### Computed volume per atom, density and band gap across crystals that contain rubidium

Below you'll find volume per atom, density and band gap of 12 crystals that contain rubidium, as calculated with PBEsol in VASP 6.6.1. Unlike the other columns, the mean atomic mass follows from the formula alone.

\begin{tabular}{lrrrrr}
\hline
crystal & structure & volume per atom (Å³) & density (g/cm³) & band gap (eV) & mean atomic mass (u) \\
\hline
RbLiTa2O6 & R3m & 12.752 & 7.166 & 2.539 & 55.03 \\
RbKNb2O6 & Amm2 & 13.091 & 5.155 & 1.523 & 40.64 \\
RbTaO3 & C2/m & 16.546 & 6.311 & 3.548 & 62.88 \\
CsRbSnF6 & P3m1 & 18.042 & 4.613 & 5.423 & 50.12 \\
CsRbO2 & Pmmm & 23.505 & 4.422 & 1.781 & 62.59 \\
RbLaHf2S6 & P4/mmm & 23.607 & 5.442 & 0.318 & 77.37 \\
RbYCdAs2 & Cmc2\_1 & 26.686 & 5.434 & 0.784 & 87.33 \\
Rb2HfCl6 & Fm-3m & 28.414 & 3.650 & 4.034 & 62.46 \\
Rb2GaTlCl6 & P4/mmm & 29.568 & 3.694 & 0.000 & 65.77 \\
Rb4WS4 & P-43m & 32.044 & 3.765 & 0.000 & 72.66 \\
Rb2GeSe3 & C2/m & 33.889 & 3.924 & 1.419 & 80.08 \\
Rb3Ag3Bi2 & P-6m2 & 34.249 & 6.048 & 0.000 & 124.75 \\
\hline
\end{tabular}

Mostly, the crystals with a higher mean atomic mass show a smaller band gap. An exception shows up with RbTaO3, whose mean atomic mass of 62.88 u is higher than that of RbKNb2O6 (40.64 u). Its band gap, 3.548 eV, is nonetheless larger than the 1.523 eV of RbKNb2O6. Take CsRbO2 and Rb2HfCl6: almost equal in mean atomic mass, at 62.59 u and 62.46 u, but clearly apart in band gap, at 1.781 eV and 4.034 eV.